The table holds calculated density of states near the Fermi level and net spin moment per atom. It covers 6 crystals that contain platinum. The method is LDA, and the program is FLEUR. The input structures had been relaxed with rev-vdW-DF2. The mean atomic mass follows directly from the formula of each crystal.

<table>
<tr><th>crystal</th><th>structure</th><th>DOS within 0.2 eV of the Fermi level (states/eV per atom)</th><th>mean atomic mass (u)</th><th>net moment per atom (μB)</th></tr>
<tr><td>TiPtMoSe6</td><td>R3</td><td>0.840</td><td>90</td><td>0.00</td></tr>
<tr><td>ZrPtMoSe6</td><td>R3</td><td>0.779</td><td>95</td><td>0.10</td></tr>
<tr><td>VPt2Se6</td><td>P-3m1</td><td>0.399</td><td>102</td><td>0.14</td></tr>
<tr><td>VPtTe2Se2</td><td>P2/m</td><td>0.627</td><td>110</td><td>0.23</td></tr>
<tr><td>CrPtSe4</td><td>P2/m</td><td>0.453</td><td>94</td><td>0.42</td></tr>
<tr><td>CrPtTe4</td><td>P2/m</td><td>0.402</td><td>126</td><td>0.45</td></tr>
</table>

The density of states near the Fermi level ranges from 0.399 states/eV per atom for VPt2Se6 to 0.840 states/eV per atom for TiPtMoSe6. The densities of states near the Fermi level mostly run against the net spin moments per atom. A crystal with a larger net spin moment per atom usually has a lower density of states near the Fermi level. CrPtSe4 and VPt2Se6 run against this tendency. The net spin moment per atom of CrPtSe4 is larger, at 0.42 μB against 0.14 μB. Yet its density of states near the Fermi level is higher, at 0.453 states/eV per atom against 0.399 states/eV per atom.